Calculations with PBEsol in Quantum ESPRESSO 7.5 provided the band gaps of the 8 crystals that contain aluminium in the table. The mean atomic mass is not a calculated result but follows directly from the chemical formula.

\begin{tabular}{lrr}
\hline
crystal & mean atomic mass (u) & band gap (eV) \\
\hline
Ca3NbAlO7 (I4mm) & 29 & 0.64 \\
Y2AlInN4 (Pmm2) & 47 & 1.30 \\
Al3W (I4/mmm) & 66 & 0.00 \\
AlGa3As2N2 (Cmm2) & 52 & 0.00 \\
GaAl3As4 (Cc) & 56 & 1.28 \\
Sc2AlInN4 (P3m1) & 36 & 1.72 \\
AlCo2Mo (Cmmm) & 60 & 0.00 \\
YAlPd (P-62m) & 74 & 0.00 \\
\hline
\end{tabular}

Crystals with a higher mean atomic mass tend to have a smaller band gap, although not without exception. Compared with Ca3NbAlO7, Y2AlInN4 has a higher mean atomic mass (47 u against 29 u) and nevertheless a larger band gap (1.30 eV against 0.64 eV). A mean band gap of 1.01 eV is found for the 3 crystals that contain nitrogen, and one of 0.38 eV for the rest.